Band gaps of crystals that contain magnesium: calculated values

The band gaps of 10 crystals that contain magnesium are given below. These values come from calculations with PBE in the unnamed code. One column is not a calculated result. The mean atomic mass follows from the formula of each crystal.

| crystal | structure | band gap (eV) | mean atomic mass (u) |
|---|---|---|---|
| MgH2 | I4/mmm | 0.59 | 9 |
| Mg2Si3N3 | Fmmm | 0.00 | 22 |
| Mg5O | P3m1 | 0.00 | 23 |
| Mg3ZrN2 | C2/m | 0.00 | 32 |
| MgZn3O4 | P4/mmm | 1.14 | 36 |
| MgZn2S3 | P3m1 | 2.23 | 42 |
| Mg2CdS3 | P-3m1 | 1.69 | 43 |
| Mg3Sn2N2 | Cmm2 | 0.00 | 48 |
| Mg2Sn | Fm-3m | 0.00 | 56 |
| MgCdSe | Cmmm | 0.22 | 72 |

Sorting by the band gap does not put the mean atomic mass in any clear order. The two quantities appear unrelated here. The mean band gap depends on the group. It is 0.00 eV for the 3 crystals that contain nitrogen. It is 0.84 eV for those that do not.